## Band gap and layer spacing for a set of sheets that contain tellurium

I calculated the band gap and layer spacing of 8 sheets that contain tellurium with r2SCAN+rVV10, using the unnamed code, and collected the results in the table below.

| crystal | form | band gap (eV) | layer spacing (Å) |
|---|---|---|---|
| CoMoTeO6 | 2 layers | 1.57 | 8.76 |
| WTe2 | 4 layers | 1.06 | 7.12 |
| Ti2Te2C | 2 layers | 0.00 | 6.59 |
| Bi3SbTe6 | 3 layers | 0.71 | 10.50 |
| CrSiTe3 | 2 layers | 0.79 | 6.99 |
| SiSbTe3 | 2 layers | 1.04 | 7.23 |
| MoTeS | parallel, Te over a hollow | 0.00 | 6.61 |
| Mo2Te3S | 3 layers | 0.30 | 7.03 |

On the whole, a larger layer spacing goes with a larger band gap in this table. Bi3SbTe6 has a larger layer spacing than WTe2 (10.50 Å against 7.12 Å), yet its band gap is smaller (0.71 eV against 1.06 eV). The layer spacing ranges from 6.59 Å for Ti2Te2C up to 10.50 Å for Bi3SbTe6.